## Formation energy, volume per atom and density of crystals of space group Cm

Using r2SCAN in VASP 6.6.1, we calculated the formation energy, volume per atom and density of 11 crystals of space group Cm, and the results are listed below. Unlike the other columns, the mean atomic mass comes straight from the formula rather than from the calculations.

```
crystal     formation energy (eV/atom)  volume per atom (Å³)  mean atomic mass (u)  density (g/cm³)
Si3GeC2                         0.1567                  13.2                    30            3.784
Al2GaAsN2                      −0.7997                  13.9                    38            4.510
In8AsP7                        −0.3716                  26.1                    76            4.819
In4SbAs2P                      −0.3101                  29.4                    95            5.378
HgZnTe2                        −0.3694                  31.8                   130            6.799
MoAsP                          −0.3731                  15.8                    67            7.065
Hg4Te3Se                       −0.1901                  34.1                   158            7.691
ZrSn2Pb3O9                     −2.0053                  14.1                    73            8.564
WMoSbAsP2                      −0.1275                  17.1                    90            8.698
Ta2Nb3N5                       −1.3711                  10.8                    71           10.883
TaNb2W3C5                      −0.3088                  11.7                    89           12.659
```

For volume per atom, the extremes are Hg4Te3Se (34.1 Å³), with the largest value, and Ta2Nb3N5 (10.8 Å³), with the smallest value. On the whole, volume per atom and mean atomic mass go together here: where the volume per atom is larger, the mean atomic mass is usually higher too. Exceptions exist. Take MoAsP: its volume per atom, 15.8 Å³, is larger than that of TaNb2W3C5, 11.7 Å³. Yet its mean atomic mass, 67 u, is lower than that of TaNb2W3C5, 89 u.